Reading a table of films with (110) faces that contain germanium: mean nearest-neighbour distance, work function and density of states near the Fermi level

Consider the following 9 films with (110) faces that contain germanium. Their mean nearest-neighbour distance, work function and density of states near the Fermi level were calculated using VASP 6.6.1 at the PBEsol level, and the results are given in the table.

```
crystal              crystal structure                    film  mean nearest-neighbour distance (Å)  work function (eV)  DOS within 0.2 eV of the Fermi level (states/eV per atom)
IrRu2Ge(110)                         –  8 Å, Ge at the surface                                2.655                4.58                                                      1.263
Ti2Si3Ge(110)                   C222_1                   6.0 Å                                2.497                4.72                                                      0.785
Sc3Ta3AlGa3Ge2(110)                  –  7 Å, Ge at the surface                                2.709                4.01                                                      0.684
CoPtSiGe(110)                     P4mm                   7.0 Å                                2.343                4.96                                                      0.659
NiRuGe2(110)                    P4/mmm                   6.4 Å                                2.504                4.66                                                      0.628
Ti2Ni3Pt3Si3Ge(110)                  –  7 Å, Ti at the surface                                2.346                4.44                                                      0.564
NiIrSiGe(110)                     Pmm2                   9.1 Å                                2.377                4.88                                                      0.379
NiSiGe(110)               half-Heusler                   9.8 Å                                2.354                4.77                                                      0.337
NiPtSiGe(110)                     Pmm2                   4.7 Å                                2.335                4.88                                                      0.294
```

At one end of the range of work functions stands CoPtSiGe(110), with 4.96 eV. At the other end is Sc3Ta3AlGa3Ge2(110), with 4.01 eV. The work function and the mean nearest-neighbour distance broadly move in opposite directions: the crystals with a larger work function are, for the most part, those with a smaller mean nearest-neighbour distance. Compare Ti2Si3Ge(110) with Ti2Ni3Pt3Si3Ge(110). The work function of Ti2Si3Ge(110) is larger (4.72 eV against 4.44 eV), while its mean nearest-neighbour distance is larger (2.497 Å against 2.346 Å). Taking the 6 crystals that contain silicon on their own, we find a mean work function of 4.78 eV. For the remainder the mean is 4.42 eV.